The table below gives the minimum optical phonon frequency, density and maximum zone-centre phonon frequency without LO shift of 19 crystals that contain selenium, calculated with PET-OMAD-S in UPET 0.3.1.

```
crystal      structure  min. optical phonon at Γ (cm⁻¹)  density (g/cm³)  max. phonon at Γ, no LO shift (cm⁻¹)
Mg4TeSe2S         P3m1                               26             3.21                                   358
MgSe               R3m                               37             3.28                                   297
SiSe2               Cc                               35             3.84                                   456
MgCu3Se2S2        P3m1                              -36             4.64                                   307
MgZn2TeSe2        P3m1                               38             4.77                                   278
Al2CdSe4        spinel                               70             5.07                                   368
GaCuSeS             Cc                               66             5.12                                   331
Mg2CdHgSe4        Pmm2                               24             5.16                                   275
Zn5Te3Se2          R3m                               30             5.60                                   228
Zn4Te3Se           R3m                               34             5.65                                   217
ZnCd2TeSe2        P3m1                               29             5.68                                   214
MgZn2Se3          Immm                               44             5.71                                   239
MgWSe4            P2/c                               34             6.27                                   264
Ag2HgSnSe3S         Cm                               23             6.32                                   305
Bi2Sb2Te5Se         Cm                               32             7.21                                   153
TaSe4           P4/mcc                               87             7.49                                   222
Hg8SeS7           P3m1                               12             7.69                                   282
Tl2PbSe3          C2/m                               24             8.73                                   122
IrSe2             Pa-3                               80            10.75                                   237
```

Where the maximum zone-centre phonon frequency without LO shift is higher, the density is generally lower. One departure from the tendency involves Hg8SeS7 and Zn4Te3Se. Although Hg8SeS7 has the higher maximum zone-centre phonon frequency without LO shift of the two, at 282 cm⁻¹ against 217 cm⁻¹, its density of 7.69 g/cm³ is higher than the 5.65 g/cm³ of Zn4Te3Se. Averaged over the 7 crystals that contain magnesium, the density is 4.72 g/cm³. For the others the mean is 6.60 g/cm³.

Frequencies listed as negative in the table are imaginary. Where they occur, the structure is not stable in the form given.